**Calculated band gap, elastic constant C13 and Poisson's ratio of crystals of space group P3m1 that contain sulfur**

The band gap, elastic constant C13 and Poisson's ratio of 13 crystals of space group P3m1 that contain sulfur were computed with PBEsol. VASP was used for all runs, and the table shows the results.

| crystal | band gap (eV) | C13 (GPa) | Poisson's ratio |
|---|---|---|---|
| ZnBeS2 | 2.95 | 46.0 | 0.2787 |
| Be3Cd3SeS5 | 1.61 | 47.9 | 0.3261 |
| Zn2BeCd3S6 | 1.40 | 48.5 | 0.3468 |
| Be3HgSe2S2 | 1.36 | 41.9 | 0.2731 |
| MgZn2HgS4 | 0.97 | 46.4 | 0.3518 |
| LiInS2 | 0.64 | 20.0 | 0.3269 |
| Zn6TeS5 | 0.16 | 41.8 | 0.3084 |
| CdHgTeS | 0.00 | 34.2 | 0.3754 |
| ZnHg2Te2S | 0.00 | 33.2 | 0.3502 |
| Cd2HgTe2S | 0.00 | 31.9 | 0.3606 |
| Hg2TeS | 0.00 | 34.2 | 0.3779 |
| ZnHgTeS | 0.00 | 36.7 | 0.3709 |
| Hg3Te2S | 0.00 | 31.8 | 0.3645 |

In general, a higher Poisson's ratio goes with a smaller band gap. Compare Zn2BeCd3S6 with Zn6TeS5. The Poisson's ratio is 0.3468 for Zn2BeCd3S6 and 0.3084 for Zn6TeS5. The band gap is 1.40 eV for Zn2BeCd3S6 and 0.16 eV for Zn6TeS5, so it is larger for the crystal with the higher Poisson's ratio. The 4 crystals that contain beryllium have a mean band gap of 1.83 eV. The others have a mean of 0.20 eV.